For 15 crystals that contain magnesium, the band gaps below were calculated with PBE0 in the unnamed code. Geometries were relaxed with PBEsol in a preceding step. The column for mean atomic mass is derived from the formula alone.

| crystal | structure | band gap (eV) | mean atomic mass (u) |
|---|---|---|---|
| MgF2 | rutile | 10.146 | 20.77 |
| Mg2SiO4 | P-3m1 | 7.337 | 20.10 |
| Mg2TiO4 | P-3m1 | 6.819 | 22.92 |
| MgZn3Si4O12 | C2 | 6.339 | 26.24 |
| MgSiN2 | I-42d | 5.492 | 20.10 |
| Mg3ZnO4 | Pm-3m | 4.911 | 25.29 |
| Mg2SeS | P-4m2 | 4.519 | 39.91 |
| Mg2SnO4 | P-3m1 | 4.390 | 33.05 |
| MgZnO2 | P3m1 | 4.224 | 30.42 |
| MgZnO2 | P4/mmm | 4.193 | 30.42 |
| MgZnO2 | R3m | 3.901 | 30.42 |
| Mg2SeS | R-3m | 3.625 | 39.91 |
| Mg2ZnCdO4 | Pmm2 | 3.601 | 36.30 |
| MgZnSe2 | R3m | 3.427 | 61.91 |
| MgSiAs2 | I-42d | 2.406 | 50.56 |

The band gap tends to be smaller where the mean atomic mass is higher. Compare Mg2SeS (P-4m2) and MgZnO2 (R3m): the mean atomic mass is 39.91 u against 30.42 u, the band gap 4.519 eV against 3.901 eV, so Mg2SeS (P-4m2) combines a higher mean atomic mass with a band gap that is larger. The band gap ranges from 2.406 eV for MgSiAs2 to 10.146 eV for MgF2.